This section records the density of states near the Fermi level and work function calculated for 7 films with (10-10) faces. All values came from PW91 calculations carried out in Quantum ESPRESSO. The structures used here had previously been relaxed with PBEsol.

```
crystal             crystal structure                    film  DOS within 0.2 eV of the Fermi level (states/eV per atom)  work function (eV)
YInBiTe3(10-10)                     –   8 Å, Y at the surface                                                      0.335                4.92
Ti3Mo3C2N4(10-10)                   –   7 Å, C at the surface                                                      0.501                4.45
TiMoN2(10-10)                       –   7 Å, N at the surface                                                      0.584                4.25
Ti3Mo3P2N4(10-10)                   –   7 Å, P at the surface                                                      0.651                4.99
Ti3Mo3As2N4(10-10)                  –  7 Å, As at the surface                                                      0.652                4.87
ZrHf(10-10)                      R-3m                   6.3 Å                                                      1.253                3.72
Pd(10-10)                         hcp                  14.1 Å                                                      2.063                5.27
```

No clear relation between the density of states near the Fermi level and the work function was apparent in this table. For the 4 crystals in the table that contain molybdenum, the density of states near the Fermi level averaged 0.597 states/eV per atom. The remaining crystals averaged 1.217 states/eV per atom.